**Results for films that contain hafnium: density of states near the Fermi level and work function**

Calculated values of density of states near the Fermi level and work function for 11 films that contain hafnium are given below. All runs used LDA in Quantum ESPRESSO. Structures used here came from an earlier relaxation with PBE.

<table>
<tr><th>crystal</th><th>crystal structure</th><th>film</th><th>DOS within 0.2 eV of the Fermi level (states/eV per atom)</th><th>work function (eV)</th></tr>
<tr><td>HfC(001)</td><td>rock salt</td><td>9.3 Å</td><td>0.2</td><td>4.349</td></tr>
<tr><td>HfN(110)</td><td>rock salt</td><td>19.3 Å</td><td>0.4</td><td>3.914</td></tr>
<tr><td>HfTi2(110)</td><td>C2/m</td><td>8.8 Å</td><td>1.4</td><td>3.774</td></tr>
<tr><td>Hf2Ta5B7(110)</td><td>–</td><td>11 Å, Hf at the surface</td><td>0.5</td><td>3.978</td></tr>
<tr><td>Hf3Ta2W5C5(11-20)</td><td>–</td><td>8 Å, Ta at the surface</td><td>0.6</td><td>4.142</td></tr>
<tr><td>Zr2HfN3(001)</td><td>I4/mmm</td><td>13.7 Å</td><td>0.3</td><td>2.527</td></tr>
<tr><td>HfCoNiSi2(100)</td><td>I-4m2</td><td>7.5 Å</td><td>0.8</td><td>4.703</td></tr>
<tr><td>Zr2Hf3W5C5(11-20)</td><td>–</td><td>8 Å, Zr at the surface</td><td>0.7</td><td>3.615</td></tr>
<tr><td>HfNb2Si6(0001)</td><td>–</td><td>13 Å, Hf at the surface</td><td>0.6</td><td>3.827</td></tr>
<tr><td>HfIr3(111)</td><td>Cu3Au type</td><td>9.2 Å</td><td>1.1</td><td>5.153</td></tr>
<tr><td>HfWC(11-20)</td><td>–</td><td>8 Å, Hf at the surface</td><td>0.7</td><td>3.785</td></tr>
</table>

HfTi2(110) came out with the highest density of states near the Fermi level (1.4 states/eV per atom), while HfC(001) had the lowest density of states near the Fermi level (0.2 states/eV per atom). No clear relation between the work function and the density of states near the Fermi level was seen in this table. Similar work function did not mean similar density of states near the Fermi level here. For HfTi2(110) and HfNb2Si6(0001) the work function was 3.774 eV and 3.827 eV, while the density of states near the Fermi level was 1.4 states/eV per atom and 0.6 states/eV per atom.